The table lists the work function and surface energy of 12 films that contain gold. All values were calculated with PBE in GPAW.

| crystal | crystal structure | film | work function (eV) | surface energy (J/m²) |
|---|---|---|---|---|
| NiAu2Pd(110) | P4/mmm | 8.3 Å | 5.2 | 1.23 |
| Cu3Au(111) | Cu3Au type | 8.7 Å | 4.8 | 1.09 |
| Cu2AgAuSn2(100) | I4mm | 8.4 Å | 4.3 | 0.70 |
| AlAu(010) | P2_1/m | 3.5 Å | 4.2 | 0.88 |
| MgAu(110) | CsCl type | 18.7 Å | 4.1 | 0.81 |
| ZrMnInAu(110) | P4mm | 9.8 Å | 4.0 | 0.93 |
| AuPdSn8(100) | C222 | 6.6 Å | 3.9 | 0.45 |
| Mg5Au(10-10) | R32 | 6.2 Å | 3.5 | 0.69 |
| YAu(110) | CsCl type | 10.2 Å | 3.3 | 0.94 |
| KAu2(10-10) | P6_3/mmc | 5.0 Å | 3.2 | 0.35 |
| Ca6MgAu(100) | C2/m | 5.9 Å | 2.8 | 0.56 |
| Na2Au(100) | I4/mcm | 7.4 Å | 2.5 | 0.37 |

When the crystals are compared, a larger work function is usually matched by a higher surface energy. Cu2AgAuSn2(100) is an exception. Its work function is larger than that of YAu(110) (4.3 eV against 3.3 eV). Yet its surface energy, 0.70 J/m², is lower than that of YAu(110), 0.94 J/m². At the top of the range in surface energy stands NiAu2Pd(110), with 1.23 J/m². At the bottom stands KAu2(10-10), with 0.35 J/m².